Results for crystals of two elements: band gap and effective electron mass

For 12 crystals of two elements we calculated band gap and effective electron mass with rSCAN, using Quantum ESPRESSO 7.5, and collected the results in the table. The crystal structures had been relaxed with r2SCAN before these calculations. The mean atomic mass is fixed by the chemical formula rather than computed.

```
crystal,band gap (eV),electron mass (mₑ),mean atomic mass (u)
CuI (zinc blende),1.662,0.18,95.22
AgI (zinc blende),1.730,0.20,117.39
CdF2 (fluorite),3.589,0.39,50.14
NaCl (rock salt),5.873,0.40,29.22
LiCl (rock salt),7.105,0.46,21.20
Si3N4 (P6_3/m),5.006,0.49,20.04
SiO2 (P6_222),6.189,0.52,20.03
KF (rock salt),6.834,0.54,29.05
SiO2 (P6_3/mmc),5.993,0.59,20.03
TiO2 (P6_3/mmc),3.892,1.04,26.62
TiO2 (P6_222),3.989,1.22,26.62
YCl3 (P6_3/m),4.507,1.28,48.81
```

No crystal here exceeds the band gap of LiCl, which is 7.105 eV, and none falls below that of CuI, which is 1.662 eV. In most pairs, the crystal with the larger band gap has the lower mean atomic mass. KF and Si3N4 go against this. The band gap is 6.834 eV for KF and 5.006 eV for Si3N4, while the mean atomic mass is 29.05 u for KF and 20.04 u for Si3N4, so KF has the higher mean atomic mass despite its larger band gap.